**Computed maximum zone-centre phonon frequency without LO shift, minimum optical phonon frequency, mean nearest-neighbour distance and density of states near the Fermi level for crystals of two elements**

Below are calculated values for 9 crystals of two elements. The table gives the maximum zone-centre phonon frequency without LO shift, minimum optical phonon frequency, mean nearest-neighbour distance and density of states near the Fermi level, computed with HSE12 in the unnamed plane-wave code.

```
crystal	max. phonon at Γ, no LO shift (cm⁻¹)	min. optical phonon at Γ (cm⁻¹)	mean nearest-neighbour distance (Å)	DOS within 0.2 eV of the Fermi level (states/eV per atom)
Au5Sn (R32)	131.49	39.5	2.9288	0.202
Ag5Sn (R32)	153.84	65.4	2.9503	0.235
AuSn (NiAs type)	156.11	52.8	2.8366	0.302
Pt4Mo (I4/m)	179.16	114.2	2.7263	0.572
AgPt (P4/nmm)	179.96	76.4	2.7876	0.358
NbRh3 (Cu3Au type)	240.95	151.2	2.7141	0.310
TiPd (Pmma)	248.50	81.5	2.7135	0.713
PtRh (P4/nmm)	250.22	88.1	2.6604	0.829
PtRu (P4/nmm)	254.95	96.4	2.6274	0.514
```

Crystals with a larger mean nearest-neighbour distance mostly have a lower maximum zone-centre phonon frequency without LO shift. An exception to the trend: Ag5Sn has a larger mean nearest-neighbour distance than Au5Sn (2.9503 Å against 2.9288 Å), but a higher maximum zone-centre phonon frequency without LO shift (153.84 cm⁻¹ against 131.49 cm⁻¹). The mean nearest-neighbour distance is largest for Ag5Sn (2.9503 Å) and smallest for PtRu (2.6274 Å). Pt4Mo and NbRh3 are close in mean nearest-neighbour distance, at 2.7263 Å and 2.7141 Å. In maximum zone-centre phonon frequency without LO shift they are far apart, at 179.16 cm⁻¹ and 240.95 cm⁻¹.